Using VASP 6.6.1 with PBEsol, we calculated the maximum shift of a host atom and density of states near the Fermi level of 14 point defects in crystals that contain zirconium, and the results are collected in the table.

| crystal | crystal structure | defect | max. shift of a host atom (Å) | DOS within 0.4 eV of the Fermi level (states/eV per atom) |
|---|---|---|---|---|
| ZrTaC2 | P4/mmm | O interstitial, cell of 33 atoms | 0.389 | 0.257 |
| Zr3NbC4 | R-3m | C interstitial, cell of 33 atoms | 0.345 | 0.261 |
| ZrTi3Si8 | Amm2 | Ti vacancy (site 1 of 2), cell of 35 atoms | 0.174 | 0.269 |
| ZrCuSi2 | P4/nmm | Zr interstitial, cell of 33 atoms | 2.069 | 0.282 |
| ZrHfCN | P3m1 | C vacancy, cell of 35 atoms | 0.165 | 0.286 |
| ZrMoN2 | P-6m2 | N vacancy, cell of 35 atoms | 0.071 | 0.319 |
| ZrHfAs4 | Pmn2_1 | Zr vacancy, cell of 23 atoms | 0.204 | 0.319 |
| ZrHfN2 | P-3m1 | N vacancy (next to 6 Zr), cell of 35 atoms | 0.069 | 0.323 |
| ZrTaN2 | P-6m2 | Ta vacancy, cell of 35 atoms | 0.135 | 0.352 |
| ZrPtSi2 | Pmn2_1 | Pt vacancy, cell of 31 atoms | 0.121 | 0.358 |
| ZrTiSi4 | P2/c | Zr-on-Ti antisite, cell of 36 atoms | 0.076 | 0.358 |
| Zr2Ga | I4/mcm | O interstitial, cell of 25 atoms | 0.113 | 0.844 |
| Zr3Au | Pm-3n | Au vacancy, cell of 31 atoms | 0.033 | 1.085 |
| ZrMn2 | cubic Laves | Zr-on-Mn antisite, cell of 24 atoms | 0.118 | 1.220 |

As a rule, though not always, the entries with a higher density of states near the Fermi level show a smaller maximum shift of a host atom. The Pt vacancy in ZrPtSi2 and the N vacancy in ZrMoN2 run against this tendency: the Pt vacancy in ZrPtSi2 has the higher density of states near the Fermi level of the two (0.358 states/eV per atom against 0.319 states/eV per atom), yet its maximum shift of a host atom is larger (0.121 Å against 0.071 Å).